Calculated surface energy, ionisation energy and mean nearest-neighbour distance for films with (110) faces

Let's start with the table. It has 7 films with (110) faces, and the surface energy, ionisation energy and mean nearest-neighbour distance for each come from calculations with PBE+D3 in SIESTA.

| crystal | crystal structure | film | surface energy (J/m²) | ionisation energy (eV) | mean nearest-neighbour distance (Å) |
|---|---|---|---|---|---|
| AlN(110) | zinc blende | 7.7 Å | 2.76 | 5.5 | 1.856 |
| CdO(110) | zinc blende | 14.6 Å | 1.10 | 5.5 | 2.191 |
| ZnSe(110) | zinc blende | 15.9 Å | 0.60 | 5.8 | 2.456 |
| CdS(110) | zinc blende | 10.3 Å | 0.62 | 5.8 | 2.517 |
| CsKF2(110) | P4/mmm | 5.8 Å | 0.25 | 4.8 | 2.729 |
| CsF(110) | rock salt | 8.5 Å | 0.44 | 4.5 | 2.829 |
| InSb(110) | zinc blende | 4.7 Å | 0.46 | 4.6 | 2.838 |

- For surface energy, the two ends are AlN(110) at 2.76 J/m² and CsKF2(110) at 0.25 J/m².
- There's a tendency here in the other direction. Where the mean nearest-neighbour distance is larger, the surface energy is usually lower.
- Against the trend, InSb(110) has a larger mean nearest-neighbour distance than CsKF2(110), 2.838 Å against 2.729 Å, and a surface energy that is higher, 0.46 J/m² against 0.25 J/m².